**Density, volume per atom, band gap and net spin moment per atom of crystals that contain oxygen**

The numbers in this table are calculated, not measured: density, volume per atom, band gap and net spin moment per atom for 6 crystals that contain oxygen, from RPBE runs in SIESTA 5.4.2.

| crystal | structure | density (g/cm³) | volume per atom (Å³) | band gap (eV) | net moment per atom (μB) |
|---|---|---|---|---|---|
| NiO | R-3m | 6.49 | 9.55 | 1.004 | 0.0 |
| TiTaO4 | Cmmm | 6.95 | 11.65 | 0.000 | 0.1 |
| LaFeBiO | P4/nmm | 7.69 | 22.67 | 0.000 | 0.8 |
| Ti2MnCdO6 | R3 | 4.99 | 11.94 | 1.684 | 0.5 |
| NiAg2O2 | R-3m | 7.87 | 12.92 | 0.000 | 0.1 |
| MnAs2O6 | P-31m | 4.88 | 11.37 | 0.569 | 0.6 |

LaFeBiO comes out with the largest volume per atom, 22.67 Å³. The smallest volume per atom belongs to NiO, at 9.55 Å³. There is a general tendency for a higher density to come with a larger volume per atom. NiO and Ti2MnCdO6 don't fit this. The density of NiO is higher (6.49 g/cm³ vs. 4.99 g/cm³), but its volume per atom of 9.55 Å³ is smaller than the 11.94 Å³ of Ti2MnCdO6. Density is the mean atomic mass divided by the volume per atom. With mass in u and volume in Å³, multiplying by 1.6605 gives g/cm³.

The RPBE volumes are usually a bit larger than measured ones, which means the densities are a bit too low.